### Calculated gap between filled and empty levels and maximum atomic spin moment for point defects in crystals that contain titanium

The unnamed code was used to calculate gap between filled and empty levels and maximum atomic spin moment at the r2SCAN level for 11 point defects in crystals that contain titanium, and the table reports the values obtained. Structural relaxation was performed separately, with PBEsol.

| crystal | crystal structure | defect | gap between filled and empty levels (eV) | max. spin moment of an atom (μB) |
|---|---|---|---|---|
| La2TiBiO6 | R3 | Zr-doped, cell of 40 atoms | 1.00 | 0.1 |
| HfTiO4 | P2_1/m | P-doped, cell of 48 atoms | 0.00 | 0.2 |
| Ba2ZrTiO6 | Fm-3m | Ba vacancy, cell of 29 atoms | 0.00 | 0.2 |
| BaTiO3 | P4mm | O vacancy (next to 1 Ti), cell of 29 atoms | 0.00 | 0.2 |
| Ba4Ti2PtO10 | Cmce | K-doped, cell of 34 atoms | 0.00 | 0.2 |
| SrTiGeO5 | P2_1/c | Sr vacancy, cell of 31 atoms | 0.82 | 0.6 |
| TiSiGeSnO8 | Imm2 | N-doped, cell of 36 atoms | 1.84 | 0.6 |
| BaSrTi2O6 | Pmm2 | Ti vacancy, cell of 29 atoms | 0.00 | 0.7 |
| ZrTiO4 | P2/c | Ti vacancy, cell of 35 atoms | 0.27 | 0.7 |
| TiNiBi2S6 | R3 | Ge-doped, cell of 40 atoms | 0.04 | 1.3 |
| HfTiCo2Sb2 | R3m | Co-on-Hf antisite, cell of 24 atoms | 0.42 | 2.4 |

Of the crystals in the table, 4 contain barium. Their mean gap between filled and empty levels is 0.00 eV, compared with 0.63 eV for the others. From these data, no systematic connection between gap between filled and empty levels and maximum atomic spin moment can be stated.